# Calculated densities of states near the Fermi level of crystals of space group Pm

For 12 crystals of space group Pm we calculated the densities of states near the Fermi level with r2SCAN, running VASP 6.6.1, and the results are summarised below. Relaxation of the structures had been done with PBEsol ahead of these runs. The mean atomic mass column is derived from the formula and is not a result of the runs.

<table>
<tr><th>crystal</th><th>DOS within 0.2 eV of the Fermi level (states/eV per atom)</th><th>mean atomic mass (u)</th></tr>
<tr><td>Ni3IrSi4</td><td>0.25</td><td>60.08</td></tr>
<tr><td>NiPt3Si3Ge</td><td>0.26</td><td>100.10</td></tr>
<tr><td>HfTi3Si4</td><td>0.26</td><td>54.30</td></tr>
<tr><td>ZrTi3Si3Ge</td><td>0.27</td><td>48.96</td></tr>
<tr><td>Ni2PdRuGe4</td><td>0.29</td><td>76.92</td></tr>
<tr><td>NiPdPt2Si4</td><td>0.24</td><td>83.45</td></tr>
<tr><td>Cr3Ru3P2</td><td>0.80</td><td>65.14</td></tr>
<tr><td>Si2Ge3C3</td><td>0.04</td><td>38.76</td></tr>
<tr><td>CoPd5Si2Ge</td><td>0.43</td><td>79.98</td></tr>
<tr><td>In3Ni4Si3</td><td>0.40</td><td>66.35</td></tr>
<tr><td>CoNi2RuGe4</td><td>0.37</td><td>70.99</td></tr>
<tr><td>HfTiV2Si4</td><td>0.57</td><td>55.07</td></tr>
</table>

At the top end, Cr3Ru3P2 reaches a density of states near the Fermi level of 0.80 states/eV per atom, and at the bottom end Si2Ge3C3 has 0.04 states/eV per atom. The values give no clear sign that mean atomic mass and density of states near the Fermi level are connected in this set.